We consider 12 crystals that contain sodium. For each of them, band gap, minimum optical phonon frequency, maximum zone-centre phonon frequency without LO shift and density were calculated with PBEsol, using VASP 6.6.1.

```
crystal             band gap (eV)  min. optical phonon at Γ (cm⁻¹)  max. phonon at Γ, no LO shift (cm⁻¹)  density (g/cm³)
NaLi2H3 (P-3m1)              3.64                              156                                1004.2              1.1
Na2CO3 (P6_3/mcm)            4.16                              138                                1408.0              2.7
RbNaS (P4/nmm)               2.34                               65                                 221.2              2.9
CsNaF2 (P4/mmm)              3.95                             -163                                 253.2              3.7
Na2LiSbO4 (P-6m2)            0.00                              103                                 792.5              3.8
NaNbO3 (Amm2)                2.02                               54                                 626.9              4.4
NaNbO3 (R3m)                 2.24                               87                                 617.5              4.4
Na3BiSe4 (I-43m)             0.00                               32                                 206.5              4.8
Na2NbSbO6 (P4/mmm)           1.01                             -124                                 866.2              4.9
NaGe3 (Cu3Au type)           0.00                              -64                                 230.4              5.3
NaIrSi3 (I4mm)               0.00                              146                                 410.1              6.0
Na2CdPb (F-43m)              0.00                               82                                 170.8              6.1
```

Compare any two crystals in the table. In most cases, the one with the larger band gap has the lower density. An exception to the trend: Na2NbSbO6 has a larger band gap than Na2LiSbO4 (1.01 eV against 0.00 eV), but a higher density (4.9 g/cm³ against 3.8 g/cm³). Of all the crystals, Na2CdPb has the highest density, with 6.1 g/cm³. At the other end stands NaLi2H3, with 1.1 g/cm³.

Keep in mind that PBEsol tends to give band gaps below the measured values. Look at the signs of the phonon frequencies in the table. A negative value marks an imaginary frequency. Such a frequency tells us that this form of the structure is not stable.